Below are the defect formation energy and maximum shift of a host atom of 14 mercury vacancies, obtained from PET-MAD-S 1.6 calculations in UPET 0.3.1.

```
crystal	crystal structure	defect	defect formation energy (eV)	max. shift of a host atom (Å)
BaHg	CsCl type	Hg vacancy, cell of 31 atoms	1.18	0.02
LaHg	CsCl type	Hg vacancy, cell of 31 atoms	1.63	0.04
Hg4TeS3	P-43m	Hg vacancy, cell of 31 atoms	1.45	0.61
HgCdTe2	R3m	Hg vacancy (site 1 of 2), cell of 31 atoms	1.51	0.28
Hg5Te2S3	R3m	Hg vacancy (site 5 of 5), cell of 29 atoms	1.08	0.41
Zn2CdHgS4	P3m1	Hg vacancy, cell of 31 atoms	2.45	0.25
LiHg3	P6_3/mmc	Hg vacancy, cell of 23 atoms	0.01	0.38
ZnHg2Te3	C2	Hg vacancy, −2% biaxial strain in the (100) plane, cell of 23 atoms	0.87	0.47
Hg2TeSe	R3m	Hg vacancy (next to 3 Se and 1 Te), cell of 27 atoms	1.56	0.32
YHg	CsCl type	Hg vacancy, cell of 31 atoms	0.55	0.10
CdHgTeSe	P3m1	Hg vacancy, cell of 35 atoms	1.79	0.31
HgSe	I-4m2	Hg vacancy, −0.75% biaxial strain in the (001) plane, cell of 31 atoms	1.25	0.28
Ba2CuHgO4	P4/mmm	Hg vacancy, cell of 31 atoms	1.74	0.65
CdHg3Se4	P-42m	Hg vacancy (site 2 of 2), −0.5% biaxial strain in the (001) plane, cell of 31 atoms	1.89	0.28
```

The smallest maximum shift of a host atom, 0.02 Å, belongs to the Hg vacancy in BaHg, and the largest, 0.65 Å, to the Hg vacancy in Ba2CuHgO4. Knowing the maximum shift of a host atom of a crystal in this set says little about its defect formation energy. The defects are neutral, and their energies refer to atoms exchanged with the pure elements.